**Comparison of formation energy and density of states near the Fermi level across crystals of space group Cm that contain ruthenium**

The values of formation energy and density of states near the Fermi level shown here for 6 crystals of space group Cm that contain ruthenium come from PBEsol calculations carried out in GPAW. No calculation is needed for the mean atomic mass, which is fixed by the chemical formula.

| crystal | formation energy (eV/atom) | mean atomic mass (u) | DOS within 0.2 eV of the Fermi level (states/eV per atom) |
|---|---|---|---|
| LaTi2RuO6 | −2.46 | 43 | 0.238 |
| Al4Ru3 | −0.39 | 59 | 0.566 |
| Co4Ni2Ru | 0.08 | 65 | 1.306 |
| CoNiRu2 | 0.13 | 80 | 1.297 |
| CoRu | 0.16 | 80 | 1.282 |
| RuTeS | −0.28 | 87 | 0.588 |

Co4Ni2Ru has the highest density of states near the Fermi level in the table, at 1.306 states/eV per atom, while LaTi2RuO6 has the lowest density of states near the Fermi level, at 0.238 states/eV per atom. A higher formation energy tends to go with a higher density of states near the Fermi level, although not in every case. Comparing CoRu and Co4Ni2Ru shows an exception. The formation energy is higher for CoRu (0.16 eV/atom) than for Co4Ni2Ru (0.08 eV/atom). The density of states near the Fermi level, however, is lower for CoRu (1.282 states/eV per atom) than for Co4Ni2Ru (1.306 states/eV per atom). Averaged over the 3 entries that contain cobalt, the density of states near the Fermi level comes to 1.295 states/eV per atom, against 0.464 states/eV per atom for the remaining crystals.